Listed below are the density of states near the Fermi level, formation energy and density of 12 crystals of four elements, as calculated with PBEsol in VASP. Whether all of these crystals can be made is not shown by calculations of this kind, and several exist only on paper.

| crystal | structure | DOS within 0.2 eV of the Fermi level (states/eV per atom) | formation energy (eV/atom) | density (g/cm³) |
|---|---|---|---|---|
| GaAuTeSe | R3m | 0.2 | -0.171 | 7.2 |
| CrWAsO | P4/nmm | 0.3 | -0.597 | 8.0 |
| TiMo2CN2 | P-6m2 | 0.4 | -0.928 | 7.9 |
| In2Ag2Au3Sb3 | C2/m | 0.4 | 0.030 | 10.2 |
| In2B2Bi3P | Pmm2 | 0.4 | 0.399 | 7.3 |
| Ba2RuSnO6 | Fm-3m | 0.5 | -2.030 | 7.3 |
| CoNiAu2Sn4 | C2/m | 0.5 | -0.237 | 10.7 |
| Ti2Si3Sn2C3 | P3m1 | 0.6 | 0.313 | 5.0 |
| Zr2TaVSi4 | Pmm2 | 0.7 | -0.418 | 6.9 |
| TiCo3Ir3Mo | P-4m2 | 0.7 | -0.356 | 14.6 |
| SrYCo4C4 | F222 | 0.7 | -0.125 | 6.8 |
| Co2NiIrGe4 | P4/mmm | 0.7 | -0.089 | 10.8 |

The density and the formation energy do not appear to be related in any systematic way here. The formation energy of GaAuTeSe is -0.171 eV/atom, that of Ba2RuSnO6 is -2.030 eV/atom, although their densities are close, at 7.2 g/cm³ and 7.3 g/cm³.